Table: mean nearest-neighbour distance and density of crystals that contain scandium

Calculated values of mean nearest-neighbour distance and density for 11 crystals that contain scandium are given below. All runs used PET-MAD-S 1.6 in UPET 0.3.1.

```
crystal      structure  mean nearest-neighbour distance (Å)  density (g/cm³)
Sc3Al3Ga2P8       Cmm2                                 2.41             2.78
Sc2Br3Cl3           Pm                                 2.58             2.94
Sc2C             Fd-3m                                 2.28             3.24
Sc2TiSiO7           Cm                                 1.77             3.41
ScBi2S4I        P4/mmm                                 2.76             4.48
YScGa2N4         P-42m                                 2.04             4.98
ScAlGaInN4          Pm                                 1.96             5.02
Sc2GeTe3Se        Imm2                                 2.77             5.26
ScGaIn2N4         P3m1                                 2.06             5.83
ScInAg2O4        P-3m1                                 2.10             6.40
ScPt3B           Pm-3m                                 2.29            14.02
```

Of the crystals in the table, ScPt3B had the highest density (14.02 g/cm³) and Sc3Al3Ga2P8 the lowest density (2.78 g/cm³). No clear relation between the mean nearest-neighbour distance and the density was seen in this table. Similar mean nearest-neighbour distance did not mean similar density here. For Sc2C and ScPt3B the mean nearest-neighbour distance was 2.28 Å and 2.29 Å, while the density was 3.24 g/cm³ and 14.02 g/cm³.